Computed mean nearest-neighbour distance and density for crystals that contain niobium

The mean nearest-neighbour distance and density shown here for 8 crystals that contain niobium come from PBEsol calculations run in GPAW.

| crystal | mean nearest-neighbour distance (Å) | density (g/cm³) |
|---|---|---|
| Nb2PtRu (P4/mmm) | 2.7510 | 12.79 |
| NbV3Rh12 (Im-3m) | 2.6570 | 11.30 |
| Nb2AsP (Pmn2_1) | 2.5359 | 7.42 |
| HfNbC2 (P4/mmm) | 2.2591 | 10.59 |
| Ta2NbN3 (P-6m2) | 2.2135 | 12.97 |
| Ta5NbC6 (C2/m) | 2.2123 | 13.50 |
| NbW4C5 (P-6m2) | 2.1875 | 14.09 |
| YNbO4 (P2/c) | 1.9580 | 5.70 |

Nb2PtRu comes out on top for mean nearest-neighbour distance with 2.7510 Å, while YNbO4 sits at the bottom with 1.9580 Å. The mean nearest-neighbour distance doesn't follow the density in any obvious pattern across this table.